Data set on crystals of space group R3m, with minimum direct gaps

The values below were calculated, not measured. They cover minimum direct gaps for 12 crystals of space group R3m and were obtained with PBE0 in VASP 6.6.1. These calculations used structures relaxed previously with PBEsol. The mean atomic mass was derived from the formula alone.

| crystal | minimum direct gap (eV) | mean atomic mass (u) |
|---|---|---|
| Al2PN | 0.9 | 25 |
| CaTiO3 | 5.3 | 27 |
| Al2Ga3P4N | 1.1 | 40 |
| Al5As4P | 3.6 | 47 |
| Mg2Be2TeSe3 | 2.5 | 54 |
| Zn5Se2S3 | 3.3 | 58 |
| Mg2Zn2TeSe3 | 2.2 | 68 |
| Al2GaIn2As5 | 1.7 | 73 |
| Mg2Cd2TeSe3 | 2.5 | 80 |
| GaInAs2 | 1.1 | 84 |
| Mg2Hg2TeSe3 | 1.5 | 102 |
| Ba4GeTe4Se | 2.0 | 121 |

The data gave no sign of a clear link between mean atomic mass and minimum direct gap. At the top of the range in minimum direct gap stood CaTiO3 with 5.3 eV, and at the bottom Al2PN with 0.9 eV.

Going down the group in Mg2Zn2TeSe3 2.2 eV, Mg2Cd2TeSe3 2.5 eV, Mg2Hg2TeSe3 1.5 eV, the minimum direct gap followed no single direction. Of the crystals listed, 3 contain gallium. Their mean minimum direct gap was 1.3 eV, that of the others 2.6 eV.